The numbers below are calculated, not measured: density of states near the Fermi level and degree of spin polarisation near the Fermi level for 10 crystals that contain manganese, obtained with PBE in Elk 10.4.9. The crystal structures were relaxed beforehand with PBEsol, not with the method used for these values.

<table>
<tr><th>crystal</th><th>structure</th><th>DOS within 0.2 eV of the Fermi level (states/eV per atom)</th><th>degree of spin polarisation (%)</th></tr>
<tr><td>MnCo2Si</td><td>Heusler</td><td>0.30</td><td>99.6</td></tr>
<tr><td>MnTe</td><td>NiAs type</td><td>1.13</td><td>44.6</td></tr>
<tr><td>MnPd</td><td>CsCl type</td><td>0.56</td><td>42.1</td></tr>
<tr><td>GdMn</td><td>CsCl type</td><td>1.15</td><td>40.1</td></tr>
<tr><td>MnMo</td><td>Cmmm</td><td>0.99</td><td>39.1</td></tr>
<tr><td>MnNiRhGe</td><td>F-43m</td><td>0.79</td><td>33.4</td></tr>
<tr><td>MnNi2Si</td><td>Heusler</td><td>0.69</td><td>30.7</td></tr>
<tr><td>MnNi2Sn</td><td>Heusler</td><td>0.66</td><td>27.9</td></tr>
<tr><td>MnNi3</td><td>Cu3Au type</td><td>1.09</td><td>12.6</td></tr>
<tr><td>Mn2CoO3</td><td>P-3m1</td><td>0.66</td><td>6.0</td></tr>
</table>

For these crystals, knowing the density of states near the Fermi level doesn't tell you much about the degree of spin polarisation near the Fermi level.